Crystals of space group P-6m2: calculated maximum zone-centre phonon frequency without LO shift and elastic constant C13

Listed below are the maximum zone-centre phonon frequency without LO shift and elastic constant C13 of 14 crystals of space group P-6m2, as calculated using PBE and the VASP code.

```
crystal,"max. phonon at Γ, no LO shift (cm⁻¹)",C13 (GPa)
HfTiN2,664.90,112.14
ZrTaN2,638.76,149.95
TiNbAlC,637.74,89.95
HfNbN2,624.19,145.60
ScGaIn2O6,620.83,101.13
Ta2Nb3N5,599.38,136.89
MgZnO2,484.50,95.21
Ti2NCl,443.08,50.54
MgSi3,323.80,75.92
BaLiBi,315.52,9.42
LaSb2As3,168.77,45.17
Sr2TlAsI2,161.34,12.35
Cs3BrCl2,136.41,7.20
Cs3Br2Cl,119.82,6.85
```

The maximum zone-centre phonon frequency without LO shift tends to be higher where the elastic constant C13 is higher, although the trend is not strict. Not all crystals follow this pattern. The elastic constant C13 is higher for Ta2Nb3N5 (136.89 GPa) than for TiNbAlC (89.95 GPa), whereas the maximum zone-centre phonon frequency without LO shift of Ta2Nb3N5 (599.38 cm⁻¹) is lower than that of TiNbAlC (637.74 cm⁻¹).

For the 5 crystals that contain nitrogen, the mean maximum zone-centre phonon frequency without LO shift amounts to 594.06 cm⁻¹. The remaining crystals average 329.86 cm⁻¹. The maximum zone-centre phonon frequency without LO shift is highest for HfTiN2 (664.90 cm⁻¹) and lowest for Cs3Br2Cl (119.82 cm⁻¹).